**Computed shear modulus, longitudinal speed of sound and transverse speed of sound of crystals that contain tantalum**

Here you will find calculated values of the shear modulus, longitudinal speed of sound and transverse speed of sound for 15 crystals that contain tantalum. The calculations were done with PBEsol in VASP 6.6.1.

| crystal | shear modulus (GPa) | longitudinal speed of sound (km/s) | transverse speed of sound (km/s) |
|---|---|---|---|
| Ta2PtW (P4/mmm) | 86 | 4.5 | 2.147 |
| TiTaAlW (F-43m) | 58 | 4.8 | 2.261 |
| TaRh (P4/mmm) | 95 | 5.0 | 2.494 |
| TaCuO3 (R-3c) | 56 | 5.9 | 2.523 |
| Ta4AsP3 (C2) | 123 | 5.7 | 3.248 |
| TaCoRhRu (Pmmm) | 149 | 6.0 | 3.296 |
| TaP (WC type) | 133 | 5.9 | 3.428 |
| KTaO2 (P6_3/mmc) | 102 | 5.9 | 3.486 |
| Ta2W3C5 (P-6m2) | 230 | 6.7 | 3.899 |
| HfTi2TaN4 (Pmm2) | 162 | 7.0 | 3.938 |
| YTaSi2O8 (I-4m2) | 99 | 7.8 | 4.160 |
| TaNb3B4 (Pm-3m) | 167 | 7.4 | 4.375 |
| Ca2TaAlO6 (Fm-3m) | 110 | 7.7 | 4.404 |
| Ta2VN3 (P-6m2) | 253 | 7.4 | 4.477 |
| TaWMo2Si8 (Cmm2) | 166 | 7.4 | 4.570 |

In most cases, a crystal whose shear modulus is higher also has a transverse speed of sound that is higher, although there are exceptions. TaCoRhRu and YTaSi2O8 go against this tendency. The shear modulus of TaCoRhRu (149 GPa) is higher than that of YTaSi2O8 (99 GPa), yet its transverse speed of sound (3.296 km/s) is lower than the transverse speed of sound of YTaSi2O8 (4.160 km/s).